## Table of mean nearest-neighbour distance, minimum optical phonon frequency and longitudinal speed of sound for crystals of space group Amm2 that contain phosphorus

Here the calculated mean nearest-neighbour distance, minimum optical phonon frequency and longitudinal speed of sound are shown for 11 crystals of space group Amm2 that contain phosphorus. The values come from PET-MAD-S 1.6 calculations carried out in UPET 0.3.1.

| crystal | mean nearest-neighbour distance (Å) | min. optical phonon at Γ (cm⁻¹) | longitudinal speed of sound (km/s) |
|---|---|---|---|
| MgRu6As2P2 | 2.424 | 95.7 | 5.84 |
| Al4As3P | 2.421 | 75.9 | 6.11 |
| AlB3Sb2P2 | 2.127 | 73.8 | 6.68 |
| SrCa3Zn2P4 | 2.471 | 65.0 | 4.72 |
| AlGa3SbP3 | 2.403 | 56.6 | 5.41 |
| Al2Ga2SbP3 | 2.407 | 54.0 | 5.68 |
| AlIn3SbP3 | 2.498 | 45.7 | 4.64 |
| GaIn3Sb3P | 2.613 | 37.4 | 3.83 |
| K5PS4Cl2 | 2.655 | 30.9 | 3.55 |
| In3TlAs3P | 2.619 | 30.2 | 3.87 |
| In3BiAs3P | 2.657 | 29.2 | 3.26 |

Across most of the table, the crystals with a larger mean nearest-neighbour distance are the ones with a lower longitudinal speed of sound. This does not hold for MgRu6As2P2 and AlGa3SbP3. Although MgRu6As2P2 has the larger mean nearest-neighbour distance of the two (2.424 Å against 2.403 Å), its longitudinal speed of sound is higher, at 5.84 km/s against 5.41 km/s. If only the 4 crystals that contain indium are considered, the mean longitudinal speed of sound is 3.90 km/s. The remaining crystals give a mean of 5.43 km/s. At 6.68 km/s, the longitudinal speed of sound of AlB3Sb2P2 is the highest in this set, while In3BiAs3P has the lowest longitudinal speed of sound, 3.26 km/s.